For 8 crystals that contain zinc, the effective electron mass, effective hole mass and minimum direct gap below were computed with RPBE using GPAW 26.7.0. The crystal structures were relaxed beforehand with PBEsol. No calculation is needed for the mean atomic mass: the formula gives it.

\begin{tabular}{lrrrrr}
\hline
crystal & structure & electron mass (mₑ) & hole mass (mₑ) & mean atomic mass (u) & minimum direct gap (eV) \\
\hline
ZnBe3O4 & Amm2 & 0.465 & 1.353 & 19.55 & 3.730 \\
Mg2ZnCdO4 & P3m1 & 0.259 & 1.190 & 36.30 & 1.117 \\
Zn4TeS3 & P3m1 & 0.159 & 0.294 & 60.66 & 0.469 \\
ZnSnP2 & I-42d & 0.085 & 0.169 & 61.51 & 1.020 \\
MgZnSe2 & R3m & 0.146 & 0.340 & 61.91 & 1.849 \\
ZnBeTeSe & P3m1 & 0.216 & 0.309 & 70.24 & 1.299 \\
Zn3Te2Se & P3m1 & 0.112 & 0.218 & 88.39 & 0.855 \\
ZnCd2Te3 & Cmc2\_1 & 0.085 & 0.223 & 112.17 & 1.036 \\
\hline
\end{tabular}

Crystals with a larger effective hole mass mostly have a larger effective electron mass as well. Compare MgZnSe2 and Zn4TeS3: the effective hole mass is 0.340 mₑ against 0.294 mₑ, so larger for MgZnSe2, but the effective electron mass of MgZnSe2, 0.146 mₑ, is smaller than the 0.159 mₑ of Zn4TeS3.